## Computed volume per atom and density of crystals that contain beryllium

PET-OMAD-S calculations with UPET were performed for 11 crystals that contain beryllium, and the resulting volume per atom and density are given in the table.

| crystal | structure | volume per atom (Å³) | density (g/cm³) |
|---|---|---|---|
| Be5Co | F-43m | 7.9 | 3.64 |
| ZrBe12 | I4/mmm | 9.0 | 2.84 |
| Be2Ge | antifluorite | 12.7 | 3.94 |
| BaBe2N2 | I4/mcm | 13.2 | 4.60 |
| Be4Se3S | P-43m | 16.2 | 3.91 |
| BeGeP2 | P3m1 | 17.3 | 3.44 |
| Be3HgSe2S2 | Pmm2 | 17.9 | 5.21 |
| ZnBe3Se4 | P3m1 | 18.3 | 4.64 |
| Zn3BeSeS3 | P3m1 | 18.7 | 4.23 |
| Be2Cd3TeS4 | I-4m2 | 21.5 | 4.73 |
| ZnBeCd2Se4 | Pm | 23.6 | 5.40 |

The highest density is found for ZnBeCd2Se4 (5.40 g/cm³), the lowest for ZrBe12 (2.84 g/cm³). Crystals with a larger volume per atom tend to show a higher density as well. An exception is provided by BeGeP2 and Be2Ge: BeGeP2 has the larger volume per atom (17.3 Å³ against 12.7 Å³), yet its density is lower (3.44 g/cm³ against 3.94 g/cm³). A similar exception is presented by Zn3BeSeS3 and Be3HgSe2S2. For Zn3BeSeS3, a larger volume per atom was calculated (18.7 Å³, compared with 17.9 Å³ for Be3HgSe2S2), but the density obtained for Zn3BeSeS3 (4.23 g/cm³) is lower than that of Be3HgSe2S2, which amounts to 5.21 g/cm³. Densities are calculated from the mean atomic mass and the volume per atom as their quotient. When u and Å³ are used, a factor of 1.6605 gives the value in g/cm³. For the 5 crystals that contain selenium, the density averages 4.68 g/cm³, against 3.87 g/cm³ for all other entries.